### Calculated lattice parameter c and maximum zone-centre phonon frequency without LO shift for crystals of space group Pmn2_1 that contain germanium

Here we turn to 6 crystals of space group Pmn2_1 that contain germanium. Their lattice parameter c and maximum zone-centre phonon frequency without LO shift, as calculated with PBEsol in VASP, are listed in the table that follows. We should add that the mean atomic mass does not come from the calculations, since it is fixed by the chemical formula alone.

| crystal | c (Å) | mean atomic mass (u) | max. phonon at Γ, no LO shift (cm⁻¹) |
|---|---|---|---|
| Si3Ge | 5.482 | 39.22 | 493.7 |
| NiRuSiGe | 6.269 | 65.12 | 475.8 |
| Ni2SiGe | 5.642 | 54.53 | 396.0 |
| NiPdSiGe | 5.925 | 66.46 | 346.5 |
| NiRuGe2 | 6.337 | 76.26 | 313.3 |
| Ti2CoAuGe2 | 7.405 | 82.82 | 294.8 |

- The maximum zone-centre phonon frequency without LO shift is highest for Si3Ge, where it reaches 493.7 cm⁻¹, and lowest for Ti2CoAuGe2, where it comes to 294.8 cm⁻¹.
- We can see a general tendency here: where the maximum zone-centre phonon frequency without LO shift is higher, the mean atomic mass is mostly lower.
- The tendency does not hold for NiRuSiGe and Ni2SiGe. With a higher maximum zone-centre phonon frequency without LO shift (475.8 cm⁻¹ against 396.0 cm⁻¹), NiRuSiGe still has a higher mean atomic mass (65.12 u against 54.53 u).

Calculations of this type leave open whether all the crystals listed can be made, and some of them have so far existed only on paper.